# Crystals of two elements: effective hole mass, minimum direct gap and effective electron mass

For 6 crystals of two elements, the table gives effective hole mass, minimum direct gap and effective electron mass as calculated with PBE in FLEUR. The crystal structures were relaxed beforehand with another method, LDA. Only the formula is needed for the mean atomic mass, so this column is not a calculated result.

| crystal | structure | mean atomic mass (u) | hole mass (mₑ) | minimum direct gap (eV) | electron mass (mₑ) |
|---|---|---|---|---|---|
| CaF2 | fluorite | 26.0 | 1.8 | 8.021 | 0.6 |
| ScN | P6_3/mmc | 29.5 | 0.3 | 1.093 | 0.3 |
| GaN | wurtzite | 41.9 | 0.4 | 2.114 | 0.2 |
| GaP | R-3m | 50.3 | 0.2 | 1.328 | 0.3 |
| PdAs2 | C2/c | 85.4 | 0.2 | 0.500 | 0.2 |
| Rb2Te | P6_3/mmc | 99.5 | 0.5 | 1.741 | 0.2 |

In most cases, the minimum direct gap is larger where the effective hole mass is larger. Compare ScN with GaP: ScN has the larger effective hole mass, 0.3 mₑ against 0.2 mₑ, and still its minimum direct gap (1.093 eV) is smaller than that of GaP (1.328 eV).